Computed maximum atomic spin moment, maximum shift of a host atom and outward shift of the neighbours for point defects in crystals that contain indium

The following table gives the maximum atomic spin moment, maximum shift of a host atom and outward shift of the neighbours of 11 point defects in crystals that contain indium, as calculated with PBE in VASP 6.6.1.

| crystal | crystal structure | defect | max. spin moment of an atom (μB) | max. shift of a host atom (Å) | mean outward shift of neighbours (Å) |
|---|---|---|---|---|---|
| AlGaIn2N4 | P3m1 | Ga vacancy, cell of 31 atoms | 0.463 | 0.4 | 0.29 |
| GaInN2 | P3m1 | Ga vacancy (site 3 of 3), cell of 35 atoms | 0.465 | 0.4 | 0.39 |
| GaIn2N3 | P3m1 | Ga vacancy (site 1 of 2), cell of 35 atoms | 0.464 | 0.6 | 0.52 |
| Ga2InN3 | P3m1 | Ga vacancy (site 1 of 4), cell of 35 atoms | 0.479 | 0.4 | 0.33 |
| AlIn3N4 | Pm | In vacancy (site 2 of 3), cell of 31 atoms | 0.449 | 0.2 | 0.12 |
| GaIn4P5 | R3m | In vacancy (site 4 of 4), cell of 29 atoms | 0.120 | 0.3 | -0.22 |
| Al3InO6 | R3 | Al vacancy (site 2 of 3), cell of 39 atoms | 0.322 | 0.3 | 0.21 |
| AlGa3InAs5 | R3m | Ga vacancy (site 3 of 3), cell of 29 atoms | 0.115 | 0.2 | -0.17 |
| Ga3InO6 | Cm | Ga vacancy (site 3 of 3), cell of 29 atoms | 0.625 | 0.2 | 0.13 |
| InNi6As | P4/mmm | In-on-As antisite, cell of 32 atoms | 0.091 | 0.1 | 0.07 |
| AlGa2InO6 | R3 | Al vacancy, cell of 39 atoms | 0.271 | 0.2 | 0.21 |

The largest maximum atomic spin moment in the table was found for the Ga vacancy in Ga3InO6 (0.625 μB), the smallest for the In-on-As antisite in InNi6As (0.091 μB). Crystals with a larger outward shift of the neighbours generally also had a larger maximum atomic spin moment. This did not hold for the Ga vacancy in AlGaIn2N4 and the Ga vacancy in Ga3InO6. The outward shift of the neighbours of the Ga vacancy in AlGaIn2N4, 0.29 Å, exceeded that of the Ga vacancy in Ga3InO6, 0.13 Å, but the maximum atomic spin moment of the Ga vacancy in AlGaIn2N4 was smaller, at 0.463 μB against 0.625 μB. Among the crystals in the table, 5 contain nitrogen. Their mean maximum atomic spin moment was 0.464 μB, while that of the others was 0.257 μB.